This entry collects density of states near the Fermi level and work function for 7 sheets that contain selenium. The values come from LDA calculations carried out in CP2K 2026.2.

```json
[
  {"crystal": "ZrSnSe4", "form": "single layer", "DOS within 0.2 eV of the Fermi level (states/eV per atom)": 0.21, "work function (eV)": 5.959},
  {"crystal": "TiSeS", "form": "2 layers", "DOS within 0.2 eV of the Fermi level (states/eV per atom)": 0.25, "work function (eV)": 5.673},
  {"crystal": "Ti3Se4S2", "form": "single layer", "DOS within 0.2 eV of the Fermi level (states/eV per atom)": 0.27, "work function (eV)": 5.513},
  {"crystal": "CrSe2", "form": "single layer", "DOS within 0.2 eV of the Fermi level (states/eV per atom)": 0.83, "work function (eV)": 5.414},
  {"crystal": "MoSnSe4", "form": "single layer", "DOS within 0.2 eV of the Fermi level (states/eV per atom)": 0.57, "work function (eV)": 5.303},
  {"crystal": "NiSe", "form": "4 layers", "DOS within 0.2 eV of the Fermi level (states/eV per atom)": 1.06, "work function (eV)": 4.753},
  {"crystal": "Bi3Se4", "form": "single layer", "DOS within 0.2 eV of the Fermi level (states/eV per atom)": 0.34, "work function (eV)": 4.714}
]
```

The density of states near the Fermi level and the work function tend to move in opposite directions across the table. CrSe2 and Bi3Se4 run against this trend. The work function of CrSe2 is larger (5.414 eV versus 4.714 eV), while its density of states near the Fermi level is higher (0.83 states/eV per atom versus 0.34 states/eV per atom). The work function is largest for ZrSnSe4, at 5.959 eV, and smallest for Bi3Se4, at 4.714 eV.